# Formation energy, volume per atom and density of crystals of four elements

For 14 crystals of four elements, the formation energy, volume per atom and density listed here come from calculations with SevenNet-0, carried out in SevenNet 0.13.0. The mean atomic mass does not come from the calculations at all but simply from the composition in the formula.

| crystal | formation energy (eV/atom) | volume per atom (Å³) | density (g/cm³) | mean atomic mass (u) |
|---|---|---|---|---|
| NiPtSiGe (P4mm) | −0.3780 | 14.10 | 10.438 | 88.6 |
| Bi4PBrO4 (C2/m) | −0.9260 | 18.99 | 8.841 | 101.1 |
| PtPb3Te2Se2 (Pm) | −0.3881 | 30.81 | 8.285 | 153.7 |
| CoNiAsP (P3m1) | −0.4196 | 13.05 | 7.113 | 55.9 |
| Ba2ZrHfO6 (P4/mmm) | −3.3451 | 15.12 | 7.033 | 64.0 |
| Sr2ScBiO6 (R-3) | −2.4645 | 14.39 | 6.061 | 52.5 |
| Sr2ScTaO6 (P4/mmm) | −3.1864 | 13.66 | 6.044 | 49.7 |
| AlGaIn2N4 (Aem2) | −0.4271 | 13.46 | 5.897 | 47.8 |
| Zn3GaInO6 (R3m) | −1.6037 | 12.29 | 5.854 | 43.3 |
| Mg2Zn3CdO6 (C2) | −1.7771 | 13.07 | 4.798 | 37.8 |
| AlGa3As3N (P3m1) | −0.2054 | 20.84 | 4.729 | 59.4 |
| FeCu2SnS4 (I-42m) | −0.3564 | 19.99 | 4.463 | 53.7 |
| KNaNb2O6 (Pmma) | −2.4461 | 13.12 | 4.352 | 34.4 |
| Mg3ZnS2O2 (Cmmm) | −1.4553 | 14.09 | 3.453 | 29.3 |

Zn3GaInO6 has the smallest volume per atom in the table (12.29 Å³), and PtPb3Te2Se2 the largest (30.81 Å³). In most cases, the crystals with the larger volume per atom are also the ones with the higher mean atomic mass. Mg3ZnS2O2 and CoNiAsP go against the tendency: Mg3ZnS2O2 has the larger volume per atom of the two (14.09 Å³ against 13.05 Å³), while its mean atomic mass is lower (29.3 u against 55.9 u). NiPtSiGe and Mg3ZnS2O2 are almost identical in volume per atom, at 14.10 Å³ and 14.09 Å³, yet their mean atomic mass differs clearly: 88.6 u against 29.3 u.

Whether all of these crystals can be produced is a question such calculations leave open. Some of them are, for now, purely hypothetical.